Here we collect the substitution energy, distance to the site's neighbours, change in volume per atom and maximum gap near the Fermi level of 8 cadmium-doped crystals. The values come from calculations with r2SCAN, run in the unnamed plane-wave code.

```json
[
  {"crystal": "Mg3Zn2O5", "crystal structure": "I4/mmm", "defect": "Cd-doped, cell of 50 atoms", "substitution energy (eV)": 4.1, "mean distance to neighbours (Å)": 2.25, "change in volume (%)": 1.741, "max. gap near the Fermi level (eV)": 2.7},
  {"crystal": "MgZnSiGeO6", "crystal structure": "R3", "defect": "Cd-doped, cell of 40 atoms", "substitution energy (eV)": 4.2, "mean distance to neighbours (Å)": 2.24, "change in volume (%)": 2.521, "max. gap near the Fermi level (eV)": 4.1},
  {"crystal": "CaF2", "crystal structure": "fluorite", "defect": "Cd-doped, cell of 48 atoms", "substitution energy (eV)": 5.3, "mean distance to neighbours (Å)": 2.35, "change in volume (%)": -0.156, "max. gap near the Fermi level (eV)": 7.0},
  {"crystal": "GaCuSe2", "crystal structure": "I-42d", "defect": "Cd-doped, cell of 40 atoms", "substitution energy (eV)": 0.8, "mean distance to neighbours (Å)": 2.63, "change in volume (%)": 2.868, "max. gap near the Fermi level (eV)": 0.4},
  {"crystal": "Ga2Se3", "crystal structure": "Cc", "defect": "Cd-doped, cell of 50 atoms", "substitution energy (eV)": 1.0, "mean distance to neighbours (Å)": 2.64, "change in volume (%)": 0.592, "max. gap near the Fermi level (eV)": 1.5},
  {"crystal": "Al2GaN3", "crystal structure": "P3m1", "defect": "Cd-doped, cell of 48 atoms", "substitution energy (eV)": 6.2, "mean distance to neighbours (Å)": 2.15, "change in volume (%)": 1.902, "max. gap near the Fermi level (eV)": 2.7},
  {"crystal": "Ca2SnO4", "crystal structure": "Pbam", "defect": "Cd-doped, cell of 28 atoms", "substitution energy (eV)": 5.2, "mean distance to neighbours (Å)": 2.22, "change in volume (%)": 0.997, "max. gap near the Fermi level (eV)": 2.5},
  {"crystal": "Cu2AgPS4", "crystal structure": "I-42m", "defect": "Cd-doped, cell of 32 atoms", "substitution energy (eV)": 1.1, "mean distance to neighbours (Å)": 2.53, "change in volume (%)": 3.338, "max. gap near the Fermi level (eV)": 1.4}
]
```

In most cases, a higher substitution energy comes with a smaller distance to the site's neighbours. Cd-doped CaF2 and Cd-doped MgZnSiGeO6 break the pattern. The substitution energy is 5.3 eV for Cd-doped CaF2 and 4.2 eV for Cd-doped MgZnSiGeO6. The distance to the site's neighbours is 2.35 Å for Cd-doped CaF2 and 2.24 Å for Cd-doped MgZnSiGeO6, so that of Cd-doped CaF2 is larger.

Defects here are neutral. Their energies refer to the pure elements as the source and sink of atoms.